### Sheets that contain selenium: effective hole mass and effective electron mass

Below are effective hole mass and effective electron mass for 11 sheets that contain selenium. Every value is a calculated result. The calculations used LDA and were run in GPAW 26.7.0. The structures used here come from a prior relaxation with rev-vdW-DF2.

| crystal | form | hole mass (mₑ) | electron mass (mₑ) |
|---|---|---|---|
| GeSnSeS | single layer | 0.343 | 0.5 |
| Ge2Sn2Se3S | single layer | 0.343 | 0.4 |
| ScGe2SbSe5 | single layer | 0.261 | 0.9 |
| GeSe | single layer | 2.588 | 0.3 |
| MoTeSe | 2 layers | 0.731 | 0.6 |
| Pb2TeSe | single layer | 0.134 | 0.1 |
| WTeSe | single layer | 0.452 | 0.4 |
| PtSnSe4 | 2 layers | 0.416 | 0.5 |
| Ge4TeSeS2 | single layer | 0.412 | 0.2 |
| Sn4Te2SeS | single layer | 0.338 | 0.2 |
| Mo2SeS3 | single layer | 0.615 | 0.5 |

The effective hole mass is largest for GeSe (2.588 mₑ) and smallest for Pb2TeSe (0.134 mₑ). The effective hole mass does not follow the effective electron mass in any clear way here.